We consider 15 films with (111) faces. Their surface energy and net spin moment per atom were calculated at the PBEsol level with FLEUR and are listed in the table.

| crystal | crystal structure | film | surface energy (J/m²) | net moment per atom (μB) |
|---|---|---|---|---|
| GdPd3(111) | Cu3Au type | 4.7 Å | 1.471 | 1.775 |
| EuF2(111) | fluorite | 10.0 Å | 0.364 | 2.330 |
| La2MnGa6(111) | Fm-3m | 5.1 Å | 1.258 | 0.206 |
| FeNi3(111) | Cu3Au type | 4.0 Å | 2.376 | 1.180 |
| Fe3Ge(111) | Cu3Au type | 6.2 Å | 1.875 | 1.663 |
| FePd3(111) | Cu3Au type | 11.0 Å | 1.800 | 1.064 |
| AlNi3(111) | Cu3Au type | 8.1 Å | 2.207 | 0.176 |
| Co(111) | fcc | 8.0 Å | 2.461 | 1.655 |
| Fe3Pt(111) | Cu3Au type | 4.2 Å | 2.265 | 2.230 |
| Fe3Pd(111) | Cu3Au type | 8.5 Å | 2.192 | 2.137 |
| Fe(111) | bcc | 6.4 Å | 3.249 | 2.361 |
| GaFe3(111) | Cu3Au type | 8.3 Å | 2.196 | 1.699 |
| Co3Pt(111) | Cu3Au type | 8.3 Å | 2.215 | 1.442 |
| Ni(111) | fcc | 12.0 Å | 2.318 | 0.650 |
| MnNi3(111) | Cu3Au type | 4.0 Å | 2.394 | 1.382 |

The values of the net spin moment per atom span a range between AlNi3(111), at 0.176 μB, and Fe(111), at 2.361 μB. The surface energy does not follow the net spin moment per atom in any evident way here. Averaged over the 4 crystals that contain nickel, the net spin moment per atom is 0.847 μB. For the remaining crystals, the average is 1.687 μB. For EuF2(111) and Fe(111), the net spin moment per atom is nearly the same, 2.330 μB and 2.361 μB, whereas the surface energy differs clearly, 0.364 J/m² compared with 3.249 J/m².